## Maximum zone-centre phonon frequency without LO shift, lattice parameter a and density for crystals with the hcp structure

This table holds maximum zone-centre phonon frequency without LO shift, lattice parameter a and density of 6 crystals with the hcp structure, all worked out by calculation in VASP 6.6.1 with AM05.

```
crystal	max. phonon at Γ, no LO shift (cm⁻¹)	a (Å)	density (g/cm³)
Y	155.04	3.61	4.668
Hf	102.82	3.16	13.748
Ti	194.00	2.90	4.748
Co	273.37	2.45	9.507
Cd	95.71	2.95	8.812
La	80.86	3.68	6.565
```

Crystals with a larger lattice parameter a mostly have a lower maximum zone-centre phonon frequency without LO shift. One exception: Y has a larger lattice parameter a than Cd, 3.61 Å against 2.95 Å, but a higher maximum zone-centre phonon frequency without LO shift, 155.04 cm⁻¹ against 95.71 cm⁻¹. Of the crystals listed, La has the largest lattice parameter a (3.68 Å). The smallest belongs to Co (2.45 Å).